The table lists band gap, ionisation energy and electron affinity for 13 sheets that contain sulfur, calculated with HSEsol in VASP. These calculations use structures relaxed earlier with PBE.

```
crystal   band gap (eV)  ionisation energy (eV)  electron affinity (eV)
La2Se2S             3.0                   7.448                    4.43
SnS2                2.3                   7.442                    5.12
Sc2Se2S             2.1                   6.973                    4.84
Ti3Se5S             1.5                   6.867                    5.39
Ti3SnS8             0.5                   6.701                    6.24
GaInSeS             2.1                   6.608                    4.47
Al2SeS              2.7                   6.586                    3.86
Bi2Se2S             1.4                   6.548                    5.14
Sc2Ge2S5            1.5                   6.397                    4.94
WMo3S8              2.2                   6.337                    4.16
Hf2Se3S             1.4                   6.276                    4.90
TiS2                0.7                   6.232                    5.54
Pb4SO3              2.4                   4.836                    2.45
```

The band gap is largest for La2Se2S, at 3.0 eV, and smallest for Ti3SnS8, at 0.5 eV. Across the table, electron affinities and band gaps mostly move in opposite directions. Exceptions exist, among them SnS2 and Sc2Se2S. The electron affinity of SnS2 is larger (5.12 eV versus 4.84 eV), while its band gap is larger (2.3 eV versus 2.1 eV). Compare also La2Se2S with Pb4SO3: the larger electron affinity belongs to La2Se2S at 4.43 eV, against 2.45 eV for Pb4SO3, yet La2Se2S has the larger band gap, 3.0 eV against 2.4 eV. Of the crystals listed, 3 contain titanium. Their mean band gap is 0.9 eV, that of the others 2.1 eV.